For 17 crystals of space group Pm-3m that contain selenium, the Poisson's ratio, shear modulus and Debye temperature were calculated with PBEsol, using VASP 6.6.1, and are collected in the table that follows.

```
crystal   Poisson's ratio  shear modulus (GPa)  elastic Debye temperature (K)
Ca4Se3O            0.2230                39.05                          374.9
SrCa3Se4           0.2310                32.83                          313.1
Mg3PbSe4           0.2487                36.38                          301.9
Sr4Se3O            0.2306                32.64                          292.1
Ca3PbSe4           0.2513                31.56                          277.0
CaSn3Se4           0.2727                29.51                          255.2
Sn4TeSe3           0.2768                28.91                          234.6
MgPb3Se4           0.2634                31.11                          226.1
Sn4Te3Se           0.2575                28.74                          224.0
Ba4Se3S            0.2628                23.56                          222.3
CaPb3Se4           0.2678                29.54                          219.9
SrPb3Se4           0.2741                27.21                          207.6
CdPb3Se4           0.2852                28.20                          206.8
Cd4Te3Se           0.3215                24.02                          204.5
ScPb3Se4           0.3186                24.08                          197.9
BaPb3Se4           0.2837                24.82                          195.3
K8TeSe3            0.2868                 8.19                          180.5
```

Among these crystals, Cd4Te3Se has the highest Poisson's ratio and Ca4Se3O the lowest. A general tendency may be observed here: the higher the Debye temperature, the lower, as a rule, the Poisson's ratio. Consider, as a counterexample, CaSn3Se4 and Sn4Te3Se. The Debye temperature is 255.2 K for CaSn3Se4 and 224.0 K for Sn4Te3Se, whereas the Poisson's ratio is 0.2727 and 0.2575, so the Poisson's ratio of CaSn3Se4 is higher despite its higher Debye temperature. The tendency also fails for Sn4TeSe3 compared with Ba4Se3S. The Debye temperature of Sn4TeSe3 is higher, 234.6 K as opposed to 222.3 K, yet Sn4TeSe3 has the higher Poisson's ratio, 0.2768 as against 0.2628. The series MgPb3Se4 0.2634, CaPb3Se4 0.2678, SrPb3Se4 0.2741, BaPb3Se4 0.2837 differs only in one element, taken from successive rows of the same group. Along it, the Poisson's ratio increases throughout. Grouping the table, we obtain a mean Poisson's ratio of 0.2452 for the 3 crystals that contain strontium and of 0.2728 for all others.